Values of mean nearest-neighbour distance, density and formation energy calculated for crystals that contain tantalum

Calculations with PBE+D3(BJ), carried out in VASP, provided the mean nearest-neighbour distance, density and formation energy of the 20 crystals that contain tantalum given in the table. Unlike the other columns, the mean atomic mass is not obtained from the calculations but from the formula of each crystal.

| crystal | mean nearest-neighbour distance (Å) | density (g/cm³) | formation energy (eV/atom) | mean atomic mass (u) |
|---|---|---|---|---|
| TaWTe4 (Cm) | 2.73 | 9.756 | -0.1883 | 145.86 |
| TaPtTe2Se2 (Pm) | 2.63 | 9.413 | -0.3699 | 131.53 |
| TaW3Se8 (Pmm2) | 2.54 | 9.368 | -0.6097 | 113.69 |
| Ta2W2TeSe7 (Cm) | 2.57 | 9.249 | -0.6060 | 117.50 |
| Ta2W2Se7S (Cm) | 2.53 | 8.954 | -0.7180 | 109.54 |
| HfTaW2Se8 (P-6m2) | 2.58 | 8.853 | -0.7238 | 113.24 |
| TaReSe2S2 (R3m) | 2.47 | 8.716 | -0.6432 | 98.20 |
| TaPt3Te2S6 (P-6m2) | 2.52 | 8.698 | -0.2367 | 101.15 |
| Ta2WMoSe8 (P3m1) | 2.56 | 8.556 | -0.6968 | 106.12 |
| ZrHfTaVTe8 (P2/m) | 2.80 | 7.944 | -0.5627 | 126.87 |
| Hf2TiTa2Se10 (P3m1) | 2.61 | 7.795 | -1.0500 | 103.76 |
| TaSbC2 (P6_3mc) | 2.10 | 7.673 | 0.6796 | 81.68 |
| ZrTaTe3S (Pm) | 2.65 | 7.505 | -0.7646 | 114.51 |
| TaWMo2Se3S5 (Pm) | 2.44 | 7.085 | -0.8870 | 79.49 |
| TaSn3Te3Se5 (Pm) | 2.71 | 6.695 | -0.1932 | 109.56 |
| TiTaSe2S2 (C2/m) | 2.48 | 6.342 | -1.1299 | 75.15 |
| TaMo2SeS5 (Cm) | 2.42 | 6.313 | -1.0077 | 68.01 |
| HfTaSn2S8 (P2/m) | 2.51 | 5.406 | -0.9220 | 71.11 |
| ZrTiTaNbS8 (P2/m) | 2.46 | 4.870 | -1.3211 | 55.79 |
| Ti3TaS8 (P-3m1) | 2.42 | 4.446 | -1.3501 | 48.42 |

With 2.80 Å, ZrHfTaVTe8 has the largest mean nearest-neighbour distance of all crystals in the table, whereas the mean nearest-neighbour distance of TaSbC2 is smallest, at 2.10 Å. Where the mean nearest-neighbour distance is larger, the mean atomic mass is mostly higher too. An exception to this trend is Hf2TiTa2Se10: its mean nearest-neighbour distance is larger than that of TaW3Se8 (2.61 Å vs 2.54 Å), yet its mean atomic mass is lower (103.76 u vs 113.69 u). Comparable values of the mean nearest-neighbour distance are obtained for TaReSe2S2 and ZrTiTaNbS8 (2.47 Å and 2.46 Å). Their mean atomic masses, however, are clearly different: 98.20 u for TaReSe2S2 and 55.79 u for ZrTiTaNbS8.